**Crystals that contain tin: computed volumes per atom**

For 10 crystals that contain tin, the volumes per atom were calculated with LDA using ABINIT. The values are given below. The column with the mean atomic mass is derived from the formula, not from the calculated results.

```
crystal     structure  volume per atom (Å³)  mean atomic mass (u)
Si3SnO8          Cmmm                  8.61                  27.6
ZrSnO4           Cmmm                 12.21                  45.7
SnO2           P6_3mc                 12.49                  50.2
SnSO            P2_13                 15.30                  55.6
HfSnO4           Cmmm                 11.95                  60.2
Si2GeSn         P-4m2                 23.43                  61.9
MgSnAs2         I-42d                 26.76                  73.2
LiInSn   half-Heusler                 23.90                  80.2
Pd6SnPb         Fm-3m                 15.65                 120.6
CsSn             Cmcm                 44.91                 125.8
```

The smallest volume per atom is obtained for Si3SnO8 (8.61 Å³) and the largest volume per atom for CsSn (44.91 Å³). A higher mean atomic mass mostly goes together with a larger volume per atom in this table.

An exception is found for HfSnO4 and SnO2: HfSnO4 has the higher mean atomic mass of the two (60.2 u against 50.2 u), yet its volume per atom is smaller (11.95 Å³ against 12.49 Å³). Averaged over the 5 crystals that contain oxygen, the volume per atom comes to 12.11 Å³, while the other crystals give a mean of 26.93 Å³.